The surface energy and mean nearest-neighbour distance of films with (010) faces

Calculated surface energy and mean nearest-neighbour distance are given for 12 films with (010) faces. The calculations were done with PET-OMat-S in UPET 0.3.1.

```
crystal         crystal structure    film  surface energy (J/m²)  mean nearest-neighbour distance (Å)
AlBN2(010)                     Cm   6.7 Å                    2.0                               1.5542
IrWO5(010)                   Amm2   3.9 Å                    0.5                               1.8910
ScOF(010)                  P2_1/c   5.1 Å                    1.8                               1.9673
NiPtSiGe(010)              P2_1/m   7.0 Å                    1.3                               2.3180
CoPtSiGe(010)              Pmc2_1  18.1 Å                    1.6                               2.3307
HfTiS4(010)                    Pc   6.0 Å                    0.2                               2.3989
FeCo(010)                  P2_1/m  11.8 Å                    2.3                               2.4031
Ga3Sn(010)                     Cm  10.5 Å                    0.3                               2.5874
TiAl6Mo(010)                 C2/m   5.7 Å                    1.8                               2.6540
Ta2NbWMo2(010)               Cmm2   6.9 Å                    2.6                               2.7356
NbMo(010)                    Cmmm  13.6 Å                    2.4                               2.7467
GeSnTe2(010)                   Cm   8.6 Å                    0.2                               2.8641
```

Of these crystals, 3 contain molybdenum. Their mean surface energy is 2.3 J/m². For the others, it is 1.1 J/m². No clear tendency links the surface energy to the mean nearest-neighbour distance in these data.